Calculation results for films with (010) faces, electron affinity, minimum direct gap and ionisation energy

The table covers 13 films with (010) faces. Its columns give the electron affinity, minimum direct gap and ionisation energy. Every value comes from a calculation with revPBE in GPAW. The geometries were not relaxed in these runs. They had been relaxed with PBE before.

\begin{tabular}{lrrrrr}
\hline
crystal & crystal structure & film & electron affinity (eV) & minimum direct gap (eV) & ionisation energy (eV) \\
\hline
TiGeO4(010) & Cmmm & 16.3 Å & 6.38 & 1.1 & 7.5 \\
Ta2O5(010) & Pmmn & 13.1 Å & 4.59 & 1.9 & 5.5 \\
ZnGeN2(010) & Pna2\_1 & 9.7 Å & 4.34 & 1.6 & 5.9 \\
AlGaInP3(010) & Cm & 8.0 Å & 3.92 & 1.7 & 5.4 \\
SnS(010) & Pnma & 8.1 Å & 3.89 & 1.2 & 5.0 \\
ZrTiO4(010) & P2\_12\_12 & 10.3 Å & 3.75 & 2.9 & 6.6 \\
Sb4Te5Se(010) & C2/m & 8.5 Å & 3.73 & 1.0 & 4.6 \\
AlGa2N3(010) & Imm2 & 19.1 Å & 3.63 & 2.2 & 5.7 \\
Si2GeSn3(010) & Imm2 & 4.3 Å, H-capped & 3.62 & 0.7 & 4.3 \\
AlIn3P4(010) & Cm & 4.1 Å & 3.35 & 2.2 & 5.4 \\
Zr2TiO6(010) & – & 8 Å, Ti at the surface & 2.56 & 2.3 & 4.9 \\
Zr2HfO6(010) & – & 8 Å, Hf at the surface & 1.75 & 1.9 & 3.7 \\
ZrO2(010) & P2\_1/c & 5.2 Å & 1.58 & 2.2 & 3.8 \\
\hline
\end{tabular}

In most pairs of crystals, the one with the larger electron affinity also has the higher ionisation energy. Ta2O5(010) is an exception. Its electron affinity is larger than that of ZrTiO4(010), 4.59 eV against 3.75 eV. Yet its ionisation energy is lower, 5.5 eV against 6.6 eV. 4 crystals in the table contain zirconium. Their mean electron affinity is 2.41 eV. The others average 4.16 eV. The electron affinity is largest for TiGeO4(010) and smallest for ZrO2(010). The values are 6.38 eV and 1.58 eV.